## Overview of effective hole mass and mean nearest-neighbour distance in crystals that contain boron

Here you will find 11 crystals that contain boron together with their effective hole mass and mean nearest-neighbour distance. Every value comes from a PBE+D3 calculation run in CP2K.

| crystal | structure | hole mass (mₑ) | mean nearest-neighbour distance (Å) |
|---|---|---|---|
| BN | wurtzite | 0.69 | 1.5638 |
| Cd4B3SbO10 | Cm | 2.66 | 1.6681 |
| Ba3Mg2CdB3O9F3 | R3 | 2.80 | 1.7764 |
| Ba3CaMg2B3O9F3 | R3 | 4.73 | 1.7823 |
| BP | zinc blende | 0.28 | 1.9544 |
| BaSrLi2B6S12 | P1 | 2.17 | 1.9781 |
| B3SbAsP | P3m1 | 0.26 | 2.0423 |
| BAs | zinc blende | 0.23 | 2.0765 |
| Ga2BP3 | P3m1 | 0.24 | 2.1677 |
| AlBAs2 | R3m | 0.22 | 2.1935 |
| AlBSbAs | R3m | 0.21 | 2.2461 |

The largest effective hole mass in this set belongs to Ba3CaMg2B3O9F3 (4.73 mₑ). The smallest belongs to AlBSbAs (0.21 mₑ). As a rule of thumb for this set, the larger the effective hole mass, the smaller the mean nearest-neighbour distance, with some exceptions. An example that goes the other way: the effective hole mass of Ba3CaMg2B3O9F3 (4.73 mₑ) is larger than that of BN (0.69 mₑ), and still Ba3CaMg2B3O9F3 has a larger mean nearest-neighbour distance, 1.7823 Å compared with 1.5638 Å. Grouping the rows helps here: the crystals that contain oxygen, 3 in all, have a mean effective hole mass of 3.40 mₑ, and the others have a mean of 0.54 mₑ.